Calculated density, volume per atom, band gap and lattice parameter c are given for 11 crystals of space group R-3c, using LDA as implemented in CP2K 2026.2.

| crystal | density (g/cm³) | volume per atom (Å³) | band gap (eV) | c (Å) |
|---|---|---|---|---|
| Mn2S3 | 4.9 | 13.977 | 0.00 | 15.4594 |
| CdSeO3 | 5.7 | 13.922 | 0.00 | 15.5196 |
| V2O3 | 5.5 | 9.120 | 0.00 | 14.1430 |
| NaMoO3 | 5.0 | 11.179 | 0.00 | 13.2737 |
| ZrHgS3 | 6.0 | 21.543 | 0.51 | 17.3859 |
| ScBSe3 | 4.6 | 21.234 | 0.74 | 19.0562 |
| ZrCdS3 | 4.6 | 21.441 | 0.78 | 17.1290 |
| Ca3N2 | 2.8 | 17.409 | 0.90 | 16.3477 |
| ScBS3 | 2.8 | 18.152 | 1.12 | 18.2061 |
| ScBO3 | 3.6 | 9.662 | 4.27 | 15.0254 |
| Al2O3 | 4.1 | 8.305 | 6.39 | 12.8784 |

A larger band gap mostly goes with a lower density, though not in every case. An exception is ZrHgS3, whose band gap of 0.51 eV exceeds that of Mn2S3 (0.00 eV), yet whose density (6.0 g/cm³) is higher than that of Mn2S3 (4.9 g/cm³).